### Band gaps across crystals of space group Pm

Below are calculated values of the band gaps for 14 crystals of space group Pm. The method throughout was LAK, run in VASP. These runs used structures relaxed previously with rev-vdW-DF2. Unlike the other columns, the mean atomic mass is not a computed quantity but follows from the formula.

```
crystal        mean atomic mass (u)  band gap (eV)
WMoO6                          47.0          1.751
Ge3SnS4                        58.1          1.293
Ge3SnTe4                      105.9          0.170
GePbSeS                        97.7          0.567
Ge8Se7S                        72.9          1.028
Ge3SnO4                        50.1          1.263
BaPbC2S2N2Cl2                  53.2          3.418
Ge3SnSe4                       81.6          0.884
GeSnSeS                        75.6          0.996
Ge4TeSe2S                      76.0          0.765
CuGeSeS                        61.8          0.000
VMoSn2Se8                      84.7          0.000
Sn4TeSe2S                      99.1          0.725
Pb4TeSe2S                     143.3          0.772
```

- In the series Ge3SnO4 1.263 eV, Ge3SnS4 1.293 eV, Ge3SnSe4 0.884 eV, Ge3SnTe4 0.170 eV, only one element is swapped for the next one down its group, and the band gap does not move in one direction all the way.
- By and large, the band gap falls as the mean atomic mass rises. Crystals whose mean atomic mass is higher tend to have a band gap that is smaller.
- Pb4TeSe2S goes against this: its mean atomic mass is higher than that of CuGeSeS (143.3 u against 61.8 u), yet its band gap is larger (0.772 eV against 0.000 eV).
- Of the crystals listed, 9 contain selenium. Their mean band gap is 0.637 eV, whilst the others come to 1.579 eV.